# Density, mean nearest-neighbour distance and maximum atomic spin moment of crystals of three elements

The table lists 8 crystals of three elements together with their density, mean nearest-neighbour distance and maximum atomic spin moment, as calculated with PBE in VASP. The mean atomic mass in the table follows from the formula alone, so no calculation was needed for it.

| crystal | structure | density (g/cm³) | mean nearest-neighbour distance (Å) | mean atomic mass (u) | max. spin moment of an atom (μB) |
|---|---|---|---|---|---|
| CoP2O6 | C2/c | 3.40 | 1.5864 | 24 | 2.7 |
| Mn3AlN | Pm-3m | 6.39 | 2.0399 | 41 | 1.0 |
| MgCoO2 | Pmmm | 5.04 | 2.1027 | 29 | 2.4 |
| Fe2Co21B6 | Fm-3m | 8.32 | 2.1084 | 49 | 2.8 |
| Fe2PCl | P-4m2 | 4.89 | 2.2673 | 45 | 2.1 |
| Fe2PdPt | Pmmm | 12.32 | 2.6868 | 103 | 3.0 |
| SrEuAl8 | Cmmm | 3.48 | 2.7725 | 46 | 6.5 |
| EuCd2Sb2 | P-3m1 | 6.80 | 2.9981 | 124 | 6.6 |

Of the crystals in the table, EuCd2Sb2 has the largest mean nearest-neighbour distance, at 2.9981 Å, and CoP2O6 the smallest, at 1.5864 Å. Where the mean atomic mass is higher, the mean nearest-neighbour distance is usually larger too. The trend does not hold for Mn3AlN compared with MgCoO2. With 41 u against 29 u, Mn3AlN has the higher mean atomic mass, but its mean nearest-neighbour distance of 2.0399 Å is smaller than that of MgCoO2, which is 2.1027 Å.